This section reports the band gap and electron affinity of 13 films that contain magnesium. The values were calculated with SIESTA, using PBEsol.

| crystal | crystal structure | film | band gap (eV) | electron affinity (eV) |
|---|---|---|---|---|
| MgFeF4(100) | Cmmm | 6.7 Å | 0.15 | 5.43 |
| MgSnSb2(11-20) | R3m | 9.3 Å | 0.34 | 4.39 |
| MgTe2(110) | Pa-3 | 7.4 Å | 0.84 | 3.84 |
| MgZnCdO3(11-20) | P3m1 | 7.7 Å | 0.96 | 4.12 |
| Mg2ZnCdO4(110) | P4mm | 8.8 Å | 1.30 | 3.42 |
| Mg2Cd3Te5(11-20) | R3m | 9.2 Å | 1.98 | 3.57 |
| MgCdTe2(11-20) | R3m | 9.3 Å | 2.02 | 3.60 |
| Mg2ZnHgSe4(010) | Cm | 4.2 Å | 2.65 | 3.37 |
| Mg4TeS3(11-20) | P3m1 | 4.2 Å | 2.76 | 2.90 |
| MgO(10-10) | wurtzite | 17.2 Å | 2.86 | 2.34 |
| MgTa2O6(100) | P4_2/mnm | 7.1 Å | 3.08 | 4.84 |
| MgCdS2(11-20) | P3m1 | 4.1 Å | 3.10 | 3.27 |
| Mg4CdS5(100) | I-4m2 | 4.0 Å | 3.20 | 3.11 |

The band gaps range from 0.15 eV for MgFeF4(100) to 3.20 eV for Mg4CdS5(100). In general, the electron affinity is smaller where the band gap is larger. Compare MgTa2O6(100) and Mg2ZnCdO4(110): the band gap is larger for MgTa2O6(100) (3.08 eV against 1.30 eV), whereas the electron affinity of MgTa2O6(100) is larger (4.84 eV against 3.42 eV). This does not follow the tendency. For MgTa2O6(100) and MgCdS2(11-20), the band gaps agree closely (3.08 eV and 3.10 eV), while the electron affinity is 4.84 eV for the first and 3.27 eV for the second. Averaged over the 3 crystals that contain sulfur, the band gap is 3.02 eV. For the remaining crystals the mean is 1.62 eV.